Crystals of space group R-3m that contain fluorine: band gap, density and mean nearest-neighbour distance

Listed in this table are 12 crystals of space group R-3m that contain fluorine, together with their band gap, density and mean nearest-neighbour distance. All values were calculated with WC using SIESTA.

| crystal | band gap (eV) | density (g/cm³) | mean nearest-neighbour distance (Å) |
|---|---|---|---|
| LiAg4F5 | 0.00 | 6.90 | 2.3342 |
| LuTeF | 0.21 | 7.87 | 2.6454 |
| BaPbF6 | 2.42 | 6.02 | 2.1958 |
| Na4LiF5 | 6.37 | 2.74 | 2.2614 |
| Au2O3F | 0.00 | 8.04 | 2.1150 |
| LaOF | 4.26 | 6.14 | 2.4504 |
| CaPbF4 | 4.59 | 5.93 | 2.3790 |
| Cd2NF | 0.00 | 7.49 | 2.3760 |
| BaGeF6 | 5.35 | 4.86 | 1.9539 |
| Rb4LiF5 | 5.66 | 3.81 | 2.6576 |
| LiIn4F5 | 0.00 | 6.02 | 2.4982 |
| LuSF | 2.05 | 6.95 | 2.4725 |

Taken as a whole, the table shows a lower density for crystals whose band gap is larger. Compare LuSF and LiIn4F5: the band gap is larger for LuSF (2.05 eV against 0.00 eV), whereas the density of LuSF is higher (6.95 g/cm³ against 6.02 g/cm³). This does not follow the tendency. Another departure concerns LuTeF and LiAg4F5. Although LuTeF possesses the larger band gap of the two, 0.21 eV as opposed to 0.00 eV, its density of 7.87 g/cm³ is higher than that of LiAg4F5, which is 6.90 g/cm³.